The table below gives maximum zone-centre phonon frequency without LO shift and volume per atom for 10 crystals that contain zinc, all calculated with PBE using VASP 6.6.1.

```
crystal	max. phonon at Γ, no LO shift (cm⁻¹)	volume per atom (Å³)
Zn2NiPd (Pmmm)	222	13.306
VZn3 (Cu3Au type)	258	14.031
ZnCdTe2 (Pmn2_1)	166	32.814
ZnBeSe2 (I-42d)	501	20.257
HgZnTe2 (P6_3mc)	177	33.112
ZnNi3N (Pm-3m)	578	10.696
MgZnIn4O8 (F-43m)	560	13.249
ZnSnAs2 (P-4m2)	222	26.288
ZnPt (P4/mmm)	190	14.623
MgZnBr4 (Cmmm)	287	27.604
```

Volume per atom ranges from 10.696 Å³ for ZnNi3N up to 33.112 Å³ for HgZnTe2. Sorting by maximum zone-centre phonon frequency without LO shift puts the crystals roughly, but not exactly, in order of falling volume per atom. One case against the trend: for ZnBeSe2 the maximum zone-centre phonon frequency without LO shift is 501 cm⁻¹ and the volume per atom is 20.257 Å³, for Zn2NiPd the maximum zone-centre phonon frequency without LO shift is 222 cm⁻¹ and the volume per atom is 13.306 Å³. The higher maximum zone-centre phonon frequency without LO shift here comes with the larger volume per atom.